## Change in volume per atom and distance to the site's neighbours in a set of point defects in crystals that contain gallium

The table below lists change in volume per atom and distance to the site's neighbours for 17 point defects in crystals that contain gallium, calculated with PET-OMat-S in UPET.

| crystal | crystal structure | defect | change in volume (%) | mean distance to neighbours (Å) |
|---|---|---|---|---|
| AlGaIn3Sb5 | R3m | Pb-doped, cell of 40 atoms | 0.86 | 2.958 |
| AlGa | R-3m | Si-doped, cell of 32 atoms | −0.87 | 2.882 |
| AlGaIn3P5 | Imm2 | 20% Se | 5.29 | 2.686 |
| GaFe6Bi | P-6m2 | Mn-doped, cell of 24 atoms | 0.41 | 2.685 |
| AlGaAsP | Pm | Sb-doped, cell of 48 atoms | 1.53 | 2.615 |
| AlGa2In2P5 | I-4m2 | Ge-doped, cell of 50 atoms | 0.62 | 2.569 |
| Ga2AsP | R3m | Se-doped, cell of 28 atoms | 0.68 | 2.567 |
| Ga3SbAs2 | Imm2 | 16.7% Fe | −1.99 | 2.477 |
| AlGaIn2As4 | I-4 | Si-doped, cell of 32 atoms | −0.15 | 2.426 |
| Ga8AsP7 | F-43m | 7.14% Si | 0.68 | 2.379 |
| GaInN2 | Cm | P-doped, cell of 36 atoms | 3.36 | 2.340 |
| Ga6SbAs5 | P31m | Be-doped, cell of 36 atoms | −1.86 | 2.333 |
| AlGa4In3N8 | Pm | 12.5% C | 1.46 | 2.085 |
| InGaZnO4 | R3m | Sn-doped, cell of 28 atoms | 3.31 | 2.060 |
| Ga2CS | R3m | Ge-doped, cell of 28 atoms | −0.23 | 2.006 |
| ZnGa4CdO8 | F-43m | Ge-doped, cell of 28 atoms | 1.41 | 1.981 |
| GaAl3N4 | P3m1 | 16.7% Si | −1.11 | 1.783 |

The largest distance to the site's neighbours in the table belongs to Pb-doped AlGaIn3Sb5 (2.958 Å), the smallest to GaAl3N4 with 16.7% Si (1.783 Å). Sorting by distance to the site's neighbours does not bring the changes in volume per atom into any recognisable order.